I calculated the minimum direct gaps of 9 crystals of two elements with PBE+D3(BJ) in ABINIT, and the table below lists the results. I used structures relaxed with PBE as input for these calculations. I did not calculate the mean atomic mass. It comes from the chemical formula alone.

```json
[
  {"crystal": "ZnTe (P6_3mc)", "mean atomic mass (u)": 96.49, "minimum direct gap (eV)": 1.09},
  {"crystal": "SnO2 (P3_221)", "mean atomic mass (u)": 50.24, "minimum direct gap (eV)": 1.90},
  {"crystal": "LiO (P6_3/mmc)", "mean atomic mass (u)": 11.47, "minimum direct gap (eV)": 2.06},
  {"crystal": "CaH2 (Pnma)", "mean atomic mass (u)": 14.03, "minimum direct gap (eV)": 3.71},
  {"crystal": "La2O3 (P-3m1)", "mean atomic mass (u)": 65.16, "minimum direct gap (eV)": 3.98},
  {"crystal": "AlN (wurtzite)", "mean atomic mass (u)": 20.49, "minimum direct gap (eV)": 4.04},
  {"crystal": "Si3N4 (I-43d)", "mean atomic mass (u)": 20.04, "minimum direct gap (eV)": 4.24},
  {"crystal": "Si3N4 (P6_3/m)", "mean atomic mass (u)": 20.04, "minimum direct gap (eV)": 4.47},
  {"crystal": "LiCl (rock salt)", "mean atomic mass (u)": 21.20, "minimum direct gap (eV)": 6.28}
]
```

Knowing the mean atomic mass of a crystal in this table tells me little about its minimum direct gap. LiCl has the largest minimum direct gap in the table, 6.28 eV, and ZnTe the smallest, 1.09 eV.